### A table of crystals of space group P3m1 with their mean nearest-neighbour distance and density

For 10 crystals of space group P3m1, the mean nearest-neighbour distance and density given below were calculated with MACE-MPA-0 using MACE 0.3.16.

| crystal | mean nearest-neighbour distance (Å) | density (g/cm³) |
|---|---|---|
| Ge2SnC3 | 1.895 | 5.94 |
| CaZn5O6 | 2.026 | 4.82 |
| AlGa3In4N8 | 2.033 | 6.09 |
| TiNb2WC4 | 2.089 | 7.60 |
| GaCdCuO3 | 2.115 | 7.05 |
| Si2Ge3C | 2.189 | 4.31 |
| Hf3Nb3C4 | 2.212 | 10.00 |
| In6As3P2N | 2.515 | 5.23 |
| Ga2In4As5P | 2.565 | 5.11 |
| Si3Sn13 | 2.730 | 5.20 |

Knowing the mean nearest-neighbour distance of a crystal in this table says little about its density. The largest mean nearest-neighbour distance belongs to Si3Sn13, at 2.730 Å. The smallest belongs to Ge2SnC3, at 1.895 Å.